Point defects in crystals that contain indium: density of states near the Fermi level, defect formation energy and maximum shift of a host atom

The density of states near the Fermi level, defect formation energy and maximum shift of a host atom given here for 12 point defects in crystals that contain indium were calculated, with r2SCAN as the method and VASP as the code.

| crystal | crystal structure | defect | DOS within 0.4 eV of the Fermi level (states/eV per atom) | defect formation energy (eV) | max. shift of a host atom (Å) |
|---|---|---|---|---|---|
| AlInSbAs | R3m | As vacancy, cell of 27 atoms | 0.355 | 1.2 | 1.617 |
| InAuO2 | R-3m | Au interstitial, cell of 29 atoms | 0.073 | 2.8 | 1.226 |
| InBP2 | R3m | H interstitial, cell of 29 atoms | 0.176 | -0.1 | 0.761 |
| AlIn2As2N | Imm2 | H interstitial, cell of 31 atoms | 0.134 | 0.1 | 0.740 |
| InC | rock salt | B interstitial, cell of 33 atoms | 0.481 | -0.3 | 0.673 |
| AlInSbN | P3m1 | N vacancy (next to 1 Al), cell of 31 atoms | 0.199 | 1.3 | 0.552 |
| In3AsPN | P3m1 | N vacancy, cell of 23 atoms | 0.167 | 0.3 | 0.520 |
| Li2InAg | F-43m | Li vacancy (next to 4 In and 4 Li), cell of 31 atoms | 0.328 | 1.0 | 0.157 |
| Ga2InSb2As | P3m1 | As-on-Sb antisite (next to 4 Ga), cell of 24 atoms | 0.067 | -0.2 | 0.124 |
| GaInTe2 | R-3m | Ga vacancy, cell of 27 atoms | 0.355 | -0.1 | 0.085 |
| MgZrInC | P-6m2 | In-on-Mg antisite, cell of 32 atoms | 0.237 | 0.9 | 0.065 |
| ScZr2InN4 | R3m | In-on-Zr antisite (site 1 of 2), cell of 32 atoms | 0.164 | 5.4 | 0.037 |

The In-on-Zr antisite in ScZr2InN4 has the highest defect formation energy in the table, 5.4 eV, and the B interstitial in InC the lowest, -0.3 eV. No clear tendency links the density of states near the Fermi level to the defect formation energy in this table. The density of states near the Fermi level barely separates the N vacancy in In3AsPN and the In-on-Zr antisite in ScZr2InN4, at 0.167 states/eV per atom and 0.164 states/eV per atom. The defect formation energy does: 0.3 eV against 5.4 eV. The defects are neutral, and their energies are for atoms exchanged with the pure elements.